For 17 crystals that contain germanium, we calculated the densities of states near the Fermi level with revPBE in SIESTA 5.4.2, and the results are listed in the table. Before these calculations, the structures had been relaxed with PBEsol, which is not the method used for the values here. Unlike the other columns, the mean atomic mass needs no calculation, since the formula alone fixes it.

\begin{tabular}{lrr}
\hline
crystal & mean atomic mass (u) & DOS within 0.2 eV of the Fermi level (states/eV per atom) \\
\hline
PdPtSiGe (Pmc2\_1) & 100.55 & 0.251 \\
Ni2Ge (P6\_3/mmc) & 63.34 & 0.600 \\
Pd3Pt3Si2Ge (Amm2) & 114.81 & 0.197 \\
Pt2SiGe3 (Cm) & 106.02 & 0.339 \\
TiNbSi2Ge2 (C2) & 57.03 & 0.280 \\
YTiGe (P4/nmm) & 69.80 & 1.045 \\
PtIrSiGe (Pmn2\_1) & 122.00 & 0.142 \\
Ni3IrSi3Ge (Pm) & 65.65 & 0.279 \\
TiVSi2Ge2 (C2) & 50.04 & 0.354 \\
TiVGe2 (Cmmm) & 61.02 & 0.678 \\
GeSnPbC (P3m1) & 102.64 & 0.278 \\
Ir2Si2Ge (I4/mmm) & 102.65 & 0.376 \\
CoPtSiGe (Pmn2\_1) & 88.68 & 0.256 \\
SnGeSiC (P3m1) & 57.86 & 0.219 \\
Ir4SiGe (P-6m2) & 144.93 & 0.483 \\
Si2GeC (Pmn2\_1) & 35.20 & 0.128 \\
Lu6ZnGeC2 (P4/mmm) & 121.19 & 0.385 \\
\hline
\end{tabular}

The density of states near the Fermi level runs from 0.128 states/eV per atom for Si2GeC up to 1.045 states/eV per atom for YTiGe. Knowing the density of states near the Fermi level of a crystal here tells you little about its mean atomic mass.